### Point defects in crystals that contain silicon: defect formation energy, outward shift of the neighbours, density of states near the Fermi level and maximum shift of a host atom

Using VASP 6.6.1 with r2SCAN, we calculated the defect formation energy, outward shift of the neighbours, density of states near the Fermi level and maximum shift of a host atom of 8 point defects in crystals that contain silicon. The table summarises these values.

| crystal | crystal structure | defect | defect formation energy (eV) | mean outward shift of neighbours (Å) | DOS within 0.4 eV of the Fermi level (states/eV per atom) | max. shift of a host atom (Å) |
|---|---|---|---|---|---|---|
| Si5C3 | P3m1 | Si-on-C antisite (site 2 of 3), cell of 32 atoms | 2.34 | 0.27 | 0.129 | 0.6 |
| TaSiC2 | R3m | Si vacancy, cell of 27 atoms | 3.28 | 0.36 | 0.263 | 0.4 |
| SiGe2C | P-4m2 | Si-on-C antisite, cell of 32 atoms | -1.65 | 0.29 | 0.046 | 0.3 |
| Ta2NbSi6 | C222 | Si-on-Ta antisite, cell of 36 atoms | 4.82 | 0.00 | 0.294 | 0.3 |
| ZrHf2TiSi8 | C222 | Hf vacancy, cell of 23 atoms | 4.27 | -0.07 | 0.406 | 0.2 |
| W2Mo2Si5Ge3 | Pm | Mo vacancy (next to 5 Ge and 5 Si), cell of 23 atoms | 3.13 | -0.05 | 0.143 | 0.1 |
| LaFeSi | P4/nmm | La vacancy, cell of 23 atoms | 3.09 | -0.01 | 0.769 | 0.1 |
| Hf3TaSi8 | C222 | Ta-on-Hf antisite (next to 4 Hf and 10 Si), cell of 24 atoms | 0.26 | -0.02 | 0.232 | 0.0 |

Crystals with a larger maximum shift of a host atom mostly have a larger outward shift of the neighbours as well, although this is a tendency rather than a strict rule. Not every pair follows this. Although the Hf vacancy in ZrHf2TiSi8 has a larger maximum shift of a host atom than the Ta-on-Hf antisite in Hf3TaSi8 (0.2 Å against 0.0 Å), its outward shift of the neighbours is smaller (-0.07 Å against -0.02 Å). Averaged over the 3 crystals that contain carbon, the maximum shift of a host atom is 0.4 Å, compared with 0.1 Å for the remaining crystals.

All defects considered here are neutral. Their energies are given for atoms exchanged with the pure elements.